# Results for crystals that contain silicon: bulk modulus, formation energy, density and Young's modulus

This table holds calculated bulk modulus, formation energy, density and Young's modulus for 6 crystals that contain silicon. The calculations were done in UPET at the PET-OMAD-S level.

```
crystal   structure  bulk modulus (GPa)  formation energy (eV/atom)  density (g/cm³)  Young's modulus (GPa)
PdPtSiGe         Cm              159.90                      −0.602             10.9                 151.22
Ti6GaSiB        P-6              132.42                      −0.583              5.0                 211.82
BaSi2     CdI2 type               52.02                      −0.412              4.4                  83.19
TaSi5C6          R3              202.27                      −0.074              5.0                 315.12
SiGe2Pb       I-42d               55.09                       0.170              6.1                  69.43
SiGe2      fluorite               64.42                       0.320              5.0                  15.36
```

Crystals with a higher Young's modulus mostly have a higher bulk modulus as well. The tendency does not hold for BaSi2 and SiGe2. With 83.19 GPa against 15.36 GPa, BaSi2 has the higher Young's modulus, but with 52.02 GPa against 64.42 GPa, its bulk modulus is lower. The highest Young's modulus in the table belongs to TaSi5C6, at 315.12 GPa. The lowest belongs to SiGe2, at 15.36 GPa.